For 10 crystals that contain boron we calculated the band gaps with LDA in VASP, and the table collects the results. One thing to keep in mind is that the structures were relaxed with rVV10 before these calculations were done. The mean atomic mass is just the formula's atomic masses averaged, so it is not an output of the calculations.

\begin{tabular}{lrrr}
\hline
crystal & structure & band gap (eV) & mean atomic mass (u) \\
\hline
AlB2As3 & P3m1 & 0.0 & 45.56 \\
AlB2Sb3 & P3m1 & 0.0 & 68.98 \\
BN & P6\_3/mmc & 3.4 & 12.41 \\
AlB2N3 & R32 & 2.2 & 15.10 \\
ScB3N4 & Amm2 & 0.2 & 16.68 \\
AlB3N4 & R3m & 0.2 & 14.43 \\
AlB2P3 & P3m1 & 0.0 & 23.59 \\
AlB2N3 & C2/m & 2.8 & 15.10 \\
AlBSb2 & C2/m & 0.0 & 70.33 \\
AlBN2 & Amm2 & 2.6 & 16.45 \\
\hline
\end{tabular}

For the 6 crystals that contain nitrogen, the band gap averages 1.9 eV, compared with 0.0 eV for the remaining ones. If you sort by band gap, the mean atomic mass tends to drop as you go along. It is a tendency, not a strict rule. AlBN2 and AlB3N4 go against the trend. AlBN2 has the larger band gap of the two (2.6 eV versus 0.2 eV), but its mean atomic mass of 16.45 u is higher than the 14.43 u we get for AlB3N4.